This table collects calculated minimum direct gaps for 9 crystals of space group Pmm2, obtained with G0W0@PBE in VASP. The crystal structures were relaxed beforehand with a different method, PBE. Unlike the other columns, the mean atomic mass comes directly from the formula, not from the calculations.

```json
[
  {"crystal": "MgCdSeS", "mean atomic mass (u)": 61.9, "minimum direct gap (eV)": 2.62},
  {"crystal": "BaPbAsBr", "mean atomic mass (u)": 124.8, "minimum direct gap (eV)": 1.88},
  {"crystal": "Ga4SbAsP2", "mean atomic mass (u)": 67.2, "minimum direct gap (eV)": 0.94},
  {"crystal": "ZrHf2GeO8", "mean atomic mass (u)": 54.1, "minimum direct gap (eV)": 2.08},
  {"crystal": "BaMgTi2O6", "mean atomic mass (u)": 35.3, "minimum direct gap (eV)": 5.16},
  {"crystal": "HfTiPb2O6", "mean atomic mass (u)": 73.7, "minimum direct gap (eV)": 3.65},
  {"crystal": "YScIn2N4", "mean atomic mass (u)": 52.4, "minimum direct gap (eV)": 2.04},
  {"crystal": "LiZr2AlO6", "mean atomic mass (u)": 31.2, "minimum direct gap (eV)": 3.98},
  {"crystal": "LiHf2AlO6", "mean atomic mass (u)": 48.7, "minimum direct gap (eV)": 4.13}
]
```

In this table, the mean atomic mass tends to fall as the minimum direct gap rises. Against this tendency, HfTiPb2O6 combines a larger minimum direct gap than YScIn2N4 (3.65 eV against 2.04 eV) with a mean atomic mass that is higher (73.7 u against 52.4 u).